Table of substitution energy and density of states near the Fermi level for point defects in crystals that contain aluminium

Each row holds one of 16 point defects in crystals that contain aluminium. The columns give substitution energy and density of states near the Fermi level. The values come from calculations with r2SCAN in VASP.

\begin{tabular}{lrrrr}
\hline
crystal & crystal structure & defect & substitution energy (eV) & DOS within 0.4 eV of the Fermi level (states/eV per atom) \\
\hline
TaAl4Ir5 & P4/mmm & Nb-doped, cell of 40 atoms & 0.01 & 0.19 \\
Al5Mo & P6\_322 & Si-doped, cell of 36 atoms & 0.69 & 0.20 \\
NbAl3 & I4/mmm & Ge-doped, cell of 36 atoms & 0.71 & 0.15 \\
Zr5Al2C3 & R-3m & N-doped, cell of 30 atoms & -2.03 & 0.29 \\
Ti2AlC & P6\_3/mmc & O-doped, cell of 32 atoms & -3.58 & 0.39 \\
AlIr & CsCl type & Au-doped, cell of 32 atoms & 2.49 & 0.34 \\
AlCuPt2 & P4/mmm & Au-doped, cell of 32 atoms & 0.88 & 0.21 \\
Ti3AlC & Pm-3m & In-doped, cell of 35 atoms & 0.06 & 0.65 \\
ScAl2 & cubic Laves & Mg-doped, cell of 24 atoms & 1.43 & 0.46 \\
TiAl6W & C2/m & Zr-doped, cell of 48 atoms & 0.00 & 0.25 \\
Mn2Al & I4/mmm & Co-doped, cell of 27 atoms & 0.03 & 0.82 \\
AlNi & CsCl type & Ru-doped, cell of 32 atoms & -0.14 & 0.44 \\
ZrAl3 & I4/mmm & Ga-doped, cell of 32 atoms & -0.05 & 0.24 \\
TiAl5Ru6 & Cmmm & In-doped, cell of 36 atoms & 1.98 & 0.73 \\
TiAl4Mo & Amm2 & Si-doped, cell of 36 atoms & 0.17 & 0.55 \\
AlPt3 & Cu3Au type & Sn-doped, cell of 32 atoms & 1.39 & 0.56 \\
\hline
\end{tabular}

The density of states near the Fermi level ranges from 0.15 states/eV per atom for Ge-doped NbAl3 to 0.82 states/eV per atom for Co-doped Mn2Al. Across this table, knowing the substitution energy of a crystal says little about its density of states near the Fermi level. Each defect is neutral. Atoms added or removed are taken from or given to the pure elements.